# Defect formation energy and maximum atomic spin moment for a set of magnesium vacancies

For each of 7 magnesium vacancies, the table gives defect formation energy and maximum atomic spin moment. Values are results of PBEsol calculations carried out with GPAW.

```
crystal,crystal structure,defect,defect formation energy (eV),max. spin moment of an atom (μB)
Mg4SiGeO8,P3m1,"Mg vacancy (site 2 of 2), cell of 27 atoms",10.4,0.215
Cs2Mg2I3Br3,P-6m2,"Mg vacancy, cell of 29 atoms",5.0,0.207
Mg2SiGeO6,R3,"Mg vacancy (site 2 of 2), cell of 39 atoms",8.8,0.174
Mg2NCl,R-3m,"Mg vacancy, cell of 27 atoms",4.8,0.157
Mg2P2O7,C2/m,"Mg vacancy, cell of 32 atoms",9.3,0.127
MgZnGe2O6,R3,"Mg vacancy, cell of 39 atoms",9.0,0.110
Mg3H2Cl4,I4/mmm,"Mg vacancy (4-fold site), cell of 35 atoms",6.1,0.059
```

In these data the maximum atomic spin moment is not a useful indicator of the defect formation energy. The maximum atomic spin moment ranges from 0.059 μB for the Mg vacancy in Mg3H2Cl4 to 0.215 μB for the Mg vacancy in Mg4SiGeO8. Only neutral defects are considered. Atoms are exchanged with the pure elements.